**Crystals that contain chlorine, calculated bulk modulus, elastic constant C33 and formation energy**

Values of bulk modulus, elastic constant C33 and formation energy are given for 13 crystals that contain chlorine. All were obtained from PBE calculations performed with VASP 6.6.1.

```
crystal	bulk modulus (GPa)	C33 (GPa)	formation energy (eV/atom)
Mg2PCl (P3m1)	49	98.13	-1.0762
Cs2BrCl (R-3m)	11	16.28	-1.9357
CsRbPtBr3Cl3 (R3m)	9	16.60	-1.2081
LiCuCl2 (P3m1)	34	52.55	-1.1376
Ca6SbPCl6 (P4/mmm)	35	81.82	-1.9556
Tl3BrCl2 (P-6m2)	17	32.82	-0.9882
Sc2PCl3 (P4/mmm)	61	184.99	-1.5963
NaAgCl2 (P4/mmm)	33	53.18	-1.1438
Tl3Br2Cl (P-6m2)	17	30.85	-0.9593
CsRbClF (P4mm)	13	16.08	-2.2711
NaAgBrCl (R3m)	28	37.68	-1.0692
Mg2CdBiCl3 (P4/mmm)	40	88.22	-0.9301
SrCaNCl (R3m)	52	95.99	-1.4930
```

The bulk modulus ranges from 9 GPa for CsRbPtBr3Cl3 to 61 GPa for Sc2PCl3. A higher elastic constant C33 tends to accompany a higher bulk modulus, though not in every case.

CsRbPtBr3Cl3 and CsRbClF are one exception. CsRbPtBr3Cl3 has the higher elastic constant C33 of the two, 16.60 GPa compared with 16.08 GPa, while its bulk modulus, 9 GPa, is lower than that of CsRbClF, 13 GPa. Averaged over the 3 crystals that contain caesium, the bulk modulus is 11 GPa. Over the other crystals it is 37 GPa.